Density of states near the Fermi level and volume per atom of crystals of space group Pmm2

Here are 7 crystals of space group Pmm2 with their density of states near the Fermi level and volume per atom. Every value comes from a PBE calculation in VASP 6.6.1.

| crystal | DOS within 0.2 eV of the Fermi level (states/eV per atom) | volume per atom (Å³) |
|---|---|---|
| BaCaCd2Si2 | 0.40 | 27.9 |
| CuPdSnBi | 0.47 | 21.5 |
| KTiTeO | 0.59 | 27.6 |
| VGe2Sn | 0.65 | 23.6 |
| HfWC2 | 0.75 | 11.7 |
| VWC2 | 0.75 | 10.0 |
| TiNbCN | 0.80 | 11.0 |

Density of states near the Fermi level and volume per atom roughly move against each other: where the density of states near the Fermi level is higher, the volume per atom is mostly smaller. Take KTiTeO and CuPdSnBi: the density of states near the Fermi level is higher for KTiTeO (0.59 states/eV per atom against 0.47 states/eV per atom), but the volume per atom is larger (27.6 Å³ against 21.5 Å³). Split the table: the 3 crystals that contain carbon average 0.77 states/eV per atom in density of states near the Fermi level, the remaining ones 0.53 states/eV per atom.